Maximum atomic spin moment, gap between filled and empty levels, distance to the site's neighbours and change in volume per atom of point defects in crystals that contain fluorine: Calculated Values

The maximum atomic spin moment, gap between filled and empty levels, distance to the site's neighbours and change in volume per atom of 9 point defects in crystals that contain fluorine were computed in the unnamed plane-wave code at the PBE level and are listed here.

<table>
<tr><th>crystal</th><th>crystal structure</th><th>defect</th><th>max. spin moment of an atom (μB)</th><th>gap between filled and empty levels (eV)</th><th>mean distance to neighbours (Å)</th><th>change in volume (%)</th></tr>
<tr><td>ZrNiF6</td><td>Fm-3m</td><td>In-doped, cell of 32 atoms</td><td>1.5</td><td>0.00</td><td>2.096</td><td>1.57</td></tr>
<tr><td>Cs3AlF6</td><td>Fm-3m</td><td>O-doped, cell of 40 atoms</td><td>0.7</td><td>0.00</td><td>1.883</td><td>0.48</td></tr>
<tr><td>Ca3PbF8</td><td>P4/mmm</td><td>Au-doped, cell of 48 atoms</td><td>0.6</td><td>0.00</td><td>2.456</td><td>-1.33</td></tr>
<tr><td>LiF</td><td>rock salt</td><td>S-doped, cell of 54 atoms</td><td>0.5</td><td>0.00</td><td>2.291</td><td>5.05</td></tr>
<tr><td>SrCa2F6</td><td>I4/mmm</td><td>10% In</td><td>0.3</td><td>0.39</td><td>2.471</td><td>0.80</td></tr>
<tr><td>Cs2YAgF6</td><td>Fm-3m</td><td>Cd-doped, cell of 40 atoms</td><td>0.3</td><td>0.07</td><td>2.546</td><td>1.44</td></tr>
<tr><td>Cs2Tl2Cl3F3</td><td>R3m</td><td>Si-doped, cell of 30 atoms</td><td>0.2</td><td>0.33</td><td>2.142</td><td>3.50</td></tr>
<tr><td>BeF2</td><td>P3_121</td><td>5.56% Li</td><td>0.2</td><td>0.03</td><td>1.814</td><td>2.62</td></tr>
<tr><td>CdSnF6</td><td>R-3</td><td>Bi-doped, +3% biaxial strain in the (0001) plane, cell of 32 atoms</td><td>0.1</td><td>0.26</td><td>2.156</td><td>1.56</td></tr>
</table>

Of all entries, In-doped ZrNiF6 reaches the largest maximum atomic spin moment (1.5 μB) and Bi-doped CdSnF6 the smallest (0.1 μB). As the maximum atomic spin moment increases, the gap between filled and empty levels mostly decreases. Compare SrCa2F6 with 10% In with BeF2 with 5.56% Li: the maximum atomic spin moment is 0.3 μB against 0.2 μB, while the gap between filled and empty levels is 0.39 eV against 0.03 eV, so SrCa2F6 with 10% In has the larger gap between filled and empty levels despite the larger maximum atomic spin moment.